Screening of point defects in crystals that contain phosphorus: outward shift of the neighbours and maximum shift of a host atom

For each of 14 point defects in crystals that contain phosphorus, the outward shift of the neighbours and maximum shift of a host atom given in the table were obtained from PET-OMat-S calculations carried out with UPET.

```
crystal     crystal structure                                                               defect  mean outward shift of neighbours (Å)  max. shift of a host atom (Å)
Ga2PN                    P3m1                           Ga vacancy (next to 4 N), cell of 31 atoms                                  0.26                          0.299
AlP               zinc blende                                   Al-on-P antisite, cell of 32 atoms                                  0.20                          0.196
Na4Mg4Sb3P                 Cm                                   Sb-on-P antisite, cell of 48 atoms                                  0.16                          0.229
Al6PN5                     Cm                           Al vacancy (site 1 of 6), cell of 35 atoms                                  0.03                          2.494
Na2PS3                   C2/m                           Na vacancy (site 2 of 2), cell of 35 atoms                                  0.03                          0.324
Ca6BiPCl6              P4/mmm                     P-on-Cl antisite (site 3 of 3), cell of 28 atoms                                 -0.02                          0.056
AlIn5P6                  P3m1                            P vacancy (site 3 of 6), cell of 35 atoms                                 -0.02                          0.588
NaZnP                  P4/nmm                                  Zn-on-Na antisite, cell of 24 atoms                                 -0.03                          0.085
In3AsP2                 I-4m2                    As-on-In antisite (next to 4 P), cell of 30 atoms                                 -0.03                          0.033
AlGa4InP6                P3m1                           Ga vacancy (site 2 of 4), cell of 35 atoms                                 -0.05                          0.112
K2NaGaP2                 Ibam                                         Na vacancy, cell of 23 atoms                                 -0.10                          0.283
TiZn3AgP4               P-43m                                   P-on-Ti antisite, cell of 36 atoms                                 -0.11                          0.255
Al6SbAs4P                P3m1                           As vacancy (site 3 of 4), cell of 47 atoms                                 -0.15                          0.368
MgCdPI                   P3m1  P vacancy, −1% biaxial strain in the (0001) plane, cell of 35 atoms                                 -0.19                          0.799
```

The largest outward shift of the neighbours in the table belongs to the Ga vacancy in Ga2PN, with 0.26 Å. At the other end of the range lies the P vacancy in MgCdPI, with -0.19 Å. No consistent tendency in the maximum shift of a host atom can be read from the outward shift of the neighbours for this set of crystals.